Listed below are the calculated minimum direct gap, electron affinity and surface energy of 7 films that contain beryllium. The calculations were done with PBEsol in VASP 6.6.1.

\begin{tabular}{lrrrrr}
\hline
crystal & crystal structure & film & minimum direct gap (eV) & electron affinity (eV) & surface energy (J/m²) \\
\hline
NaBeAs(11-20) & P6\_3/mmc & 3.8 Å & 1.78 & 2.666 & 0.840 \\
ZnBeO2(110) & I-42d & 6.0 Å & 2.97 & 3.599 & 1.250 \\
LiBeAs(100) & P4/nmm & 11.2 Å & 1.58 & 3.014 & 0.694 \\
BeO(001) & P4\_2/mnm & 4.0 Å & 4.78 & 1.956 & 1.999 \\
BeF2(10-11) & P6\_222 & 13.3 Å & 6.08 & 2.762 & 0.697 \\
BeGeAs2(11-20) & P3m1 & 7.6 Å & 1.01 & 4.565 & 0.739 \\
BeSnP2(110) & I-42d & 7.6 Å & 1.05 & 4.643 & 0.994 \\
\hline
\end{tabular}

The surface energy is highest for BeO(001) (1.999 J/m²) and lowest for LiBeAs(100) (0.694 J/m²). For these crystals, the minimum direct gap and the surface energy appear to vary independently of each other. For the 3 crystals that contain arsenic, the mean surface energy comes to 0.758 J/m². The other crystals give a mean of 1.235 J/m².